Below are the effective hole mass and formation energy of 6 crystals of space group P4/nmm that contain oxygen, obtained from PBEsol calculations in GPAW. Unlike the other columns, the mean atomic mass comes from the formula, not from the calculations.

```
crystal     hole mass (mₑ)  formation energy (eV/atom)  mean atomic mass (u)
RbNaO                 2.85                     -0.8323                 41.49
NbPO5                 1.98                     -2.5236                 29.12
Na2InH4IO4            1.19                     -1.3208                 29.64
RbTlO                 0.95                     -0.8067                101.95
KTiBiO4               0.92                     -2.1747                 51.42
CeHfO4                0.88                     -3.4542                 63.77
```

The smallest effective hole mass, 0.88 mₑ, belongs to CeHfO4, and the largest, 2.85 mₑ, to RbNaO. Ordered by effective hole mass, the crystals fall roughly into the reverse order of mean atomic mass. One departure from this trend concerns RbNaO and NbPO5. Although the effective hole mass of RbNaO is larger (2.85 mₑ versus 1.98 mₑ), its mean atomic mass is higher (41.49 u versus 29.12 u).